We calculated the Sommerfeld coefficient and maximum instantaneous d-shell moment of 14 crystals that contain molybdenum with PBEsol+DMFT, running the calculations in w2dynamics. The table gathers the results. The geometry of each crystal comes from an earlier relaxation with r2SCAN, a separate method. The DMFT results are for the paramagnetic state at 600 K. The mean atomic mass in the table is not a result of the calculations. It follows directly from the chemical formula.

| crystal | mean atomic mass (u) | Sommerfeld coefficient γ (mJ/(K²·mol of atoms)) | max. instantaneous moment of a d shell (μB) |
|---|---|---|---|
| WMoSi2C4 (P3m1) | 48 | 1.010 | 1.75 |
| GaMoO4 (Cmmm) | 38 | 1.119 | 1.59 |
| Ta3MoSi2 (Fmm2) | 116 | 2.058 | 1.76 |
| WMoSi2Ge2 (Amm2) | 80 | 0.234 | 1.68 |
| RhMo3 (Pm-3n) | 98 | 3.753 | 1.78 |
| HfNb2MoC4 (C2/m) | 64 | 1.064 | 1.74 |
| PtMo3 (Pm-3n) | 121 | 2.951 | 1.78 |
| Ti2MoSi4Ge2 (C222) | 50 | 0.749 | 1.72 |
| Mo3Si (Pm-3n) | 79 | 1.233 | 1.74 |
| Mo2N (P-31m) | 69 | 1.876 | 1.76 |
| Mo2SiGe3 (Amm2) | 73 | 0.252 | 1.70 |
| Mo3Sn (Pm-3n) | 102 | 1.595 | 1.77 |
| Ta2W4Mo (R-3m) | 170 | 0.955 | 1.71 |
| V3Mo2 (R-3m) | 69 | 2.302 | 1.86 |

A crystal with a larger Sommerfeld coefficient will, more often than not, also have a larger maximum instantaneous d-shell moment. The trend breaks for GaMoO4 and Ti2MoSi4Ge2: GaMoO4 has a larger Sommerfeld coefficient (1.119 mJ/(K²·mol of atoms), against 0.749 mJ/(K²·mol of atoms) for Ti2MoSi4Ge2), but the maximum instantaneous d-shell moment of GaMoO4 is smaller, at 1.59 μB against 1.72 μB. For Sommerfeld coefficient, the table runs from 0.234 mJ/(K²·mol of atoms) for WMoSi2Ge2 up to 3.753 mJ/(K²·mol of atoms) for RhMo3.